# Calculated transverse speed of sound, density, linear thermal expansion coefficient at 300 K and Poisson's ratio of crystals that contain strontium

This table collects calculated transverse speed of sound, density, linear thermal expansion coefficient at 300 K and Poisson's ratio for 10 crystals that contain strontium, obtained with PET-OMAD-S in UPET 0.3.1.

```
crystal       structure  transverse speed of sound (km/s)  density (g/cm³)  linear thermal expansion at 300 K (×10⁻⁶/K)  Poisson's ratio
SrCaO2           P4/mmm                             3.854             4.33                                           14           0.2310
SrAl2       cubic Laves                             3.235             3.42                                           20           0.2072
Sr2CuO3            Immm                             3.197             5.60                                           13           0.2663
SrCaRu4P4          Cmmm                             3.145             6.52                                            9           0.1850
BaSr3O4           Pm-3m                             3.058             5.36                                           15           0.2523
Sr2NCl             R-3m                             2.712             4.18                                           18           0.2484
Sr4H4BrCl3         I4mm                             2.502             3.88                                           22           0.2502
SrCa3Te4          Pm-3m                             2.261             4.60                                           21           0.2153
SrAuSb         P6_3/mmc                             1.931             8.26                                           12           0.2576
Ba3SrTe4          Pm-3m                             1.808             5.17                                           18           0.2779
```

The linear thermal expansion coefficient at 300 K generally runs against the density: a higher density mostly comes with a smaller linear thermal expansion coefficient at 300 K. The tendency does not hold for SrCa3Te4 and Sr2NCl. With 4.60 g/cm³ against 4.18 g/cm³, SrCa3Te4 leads in density, while its linear thermal expansion coefficient at 300 K of 21 ×10⁻⁶/K is larger than the 18 ×10⁻⁶/K of Sr2NCl. Of all entries, Sr4H4BrCl3 has the largest linear thermal expansion coefficient at 300 K, 22 ×10⁻⁶/K, and SrCaRu4P4 the smallest, 9 ×10⁻⁶/K.